Gap between filled and empty levels and maximum atomic spin moment of point defects in crystals that contain chromium

The table lists gap between filled and empty levels and maximum atomic spin moment for 16 point defects in crystals that contain chromium. All values were calculated at the r2SCAN level with VASP 6.6.1.

```
crystal    crystal structure                                      defect  gap between filled and empty levels (eV)  max. spin moment of an atom (μB)
Li2CrO4                 Cmcm                                       25% V                                      0.00                              0.27
CrSi2                 P6_422                   P-doped, cell of 27 atoms                                      0.13                              0.64
Na2CrO4                 Cmcm           Li interstitial, cell of 29 atoms                                      0.10                              0.77
Cr2CoO4               spinel                Co vacancy, cell of 27 atoms                                      0.00                              2.76
LiCrSi2O6               C2/c                Si vacancy, cell of 39 atoms                                      0.25                              2.76
MgCr2O4             I4_1/amd                  Zn-doped, cell of 28 atoms                                      2.38                              2.83
CrPO4                   Cmcm                                    16.7% Sn                                      0.00                              2.84
CrGaO3                   R3c         Ga-on-Cr antisite, cell of 40 atoms                                      2.45                              2.90
CrCuS2                   R3m            H interstitial, cell of 29 atoms                                      0.05                              3.09
NaCrSe2                 R-3m                  Te-doped, cell of 28 atoms                                      0.90                              3.19
CrAgSe2                  R3m                  Rb-doped, cell of 28 atoms                                      0.46                              3.22
CrBO3                   R-3c                   H-doped, cell of 40 atoms                                      0.23                              3.32
Rb3Cr2Cl9           P6_3/mmc                  Ta-doped, cell of 28 atoms                                      0.00                              3.33
CrGeTe3                    –  Te-on-Cr antisite, sheet, cell of 30 atoms                                      0.00                              3.45
CrReO4                 P-43m                                     12.5% N                                      0.00                              3.82
Mn2CrO4                 C2/c                  Cl-doped, cell of 28 atoms                                      0.17                              4.45
```

The maximum atomic spin moment does not follow the gap between filled and empty levels in any obvious way.